The change in volume per atom, substitution energy and distance to the site's neighbours given here for 9 point defects in crystals that contain hafnium were obtained by calculation, with PBE+D3(BJ) as the method and VASP 6.6.1 as the code.

| crystal | crystal structure | defect | change in volume (%) | substitution energy (eV) | mean distance to neighbours (Å) |
|---|---|---|---|---|---|
| Hf3SeS5 | P3m1 | Sb-doped, cell of 36 atoms | 1.2 | 3.3 | 2.9297 |
| ZrHfTeS3 | P3m1 | V-doped, cell of 24 atoms | −3.2 | 3.1 | 2.4343 |
| ZrHfS4 | P-3m1 | Al-doped, cell of 24 atoms | −2.4 | 3.1 | 2.4430 |
| HfSeS | P3m1 | V-doped, cell of 27 atoms | −2.5 | 2.7 | 2.4926 |
| HfSnO4 | P-3m1 | Cl-doped, cell of 24 atoms | 10.0 | 2.2 | 2.6836 |
| HfSn3Se6S2 | P3m1 | P-doped, cell of 36 atoms | −1.9 | 2.1 | 2.5685 |
| ZrHfSe4 | P-3m1 | Nb-doped, cell of 24 atoms | −2.2 | 1.9 | 2.6280 |
| HfReSe2S2 | P-6m2 | Br-doped, cell of 24 atoms | 1.8 | 1.2 | 2.7195 |
| HfSn3SeS7 | Pm | Al-doped, cell of 24 atoms | −3.2 | −0.8 | 2.4824 |

The highest substitution energy in this set belongs to Sb-doped Hf3SeS5 (3.3 eV), and the lowest substitution energy belongs to Al-doped HfSn3SeS7 (−0.8 eV). The values for substitution energy and distance to the site's neighbours appear unrelated in this table. If the crystals that contain tin are taken separately, their 3 values of substitution energy average 1.2 eV, whereas the others average 2.5 eV. Each defect is neutral, and its energy is for atoms exchanged with the pure elements.